Calculations with PBE in SIESTA yielded the mean nearest-neighbour distance, density of states near the Fermi level and Fermi velocity of 6 crystals of space group I4_1/amd, which are listed below. The mean atomic mass was obtained from the formula and not from the calculations.

| crystal | mean atomic mass (u) | mean nearest-neighbour distance (Å) | DOS within 0.2 eV of the Fermi level (states/eV per atom) | mean Fermi velocity (×10⁵ m/s) |
|---|---|---|---|---|
| LiAg | 57.4 | 2.780 | 0.3 | 8.9 |
| AlAg | 67.4 | 2.867 | 0.4 | 10.4 |
| Si | 28.1 | 2.512 | 0.4 | 12.5 |
| Sn | 118.7 | 3.091 | 0.5 | 12.5 |
| In | 114.8 | 3.117 | 0.6 | 12.6 |
| Pb | 207.2 | 3.265 | 0.6 | 11.6 |

Crystals with a higher density of states near the Fermi level tend to have a larger mean nearest-neighbour distance as well. Not all crystals follow this pattern. The density of states near the Fermi level is higher for Si (0.4 states/eV per atom) than for LiAg (0.3 states/eV per atom), whereas the mean nearest-neighbour distance of Si (2.512 Å) is smaller than that of LiAg (2.780 Å).